### Calculated density, volume per atom and minimum direct gap of crystals of space group P2_1/m

I computed the density, volume per atom and minimum direct gap of 12 crystals of space group P2_1/m at the rVV10 level with the unnamed plane-wave code, and the table below summarizes the values.

```
crystal	density (g/cm³)	volume per atom (Å³)	minimum direct gap (eV)
SnH9C3Cl	2.07	11.42	4.33
ThTe3	6.99	36.51	0.48
ZrS3	3.63	21.41	1.26
PbH9C3I	3.47	12.97	2.79
ZnPbO2	7.34	17.22	1.55
SiH9C3Cl	1.21	10.65	5.61
GeH9C3Cl	1.67	10.85	5.09
GeH9C3I	2.28	12.74	3.86
SnH9C3I	2.61	13.20	3.58
SnH9C3Br	2.41	11.99	4.01
V2O5	3.70	11.65	1.73
PbH9C3Cl	2.95	11.58	3.36
```

In this set, the minimum direct gap is largest for SiH9C3Cl and smallest for ThTe3. In general, the density is lower where the minimum direct gap is larger, though not in every case. For ZnPbO2 and ThTe3, the trend is reversed: ZnPbO2 has the larger minimum direct gap of the two (1.55 eV and 0.48 eV), but the density of ZnPbO2 (7.34 g/cm³) is higher than that of ThTe3 (6.99 g/cm³). The minimum direct gap falls steadily as one element is replaced by the next heavier member of its group (SnH9C3Cl 4.33 eV, SnH9C3Br 4.01 eV, SnH9C3I 3.58 eV). Averaged over the 8 crystals that contain carbon, the minimum direct gap is 4.08 eV. For the remaining crystals, the mean is 1.25 eV. Whether all of these crystals can be prepared is not something these calculations show. Several exist only as hypothetical structures.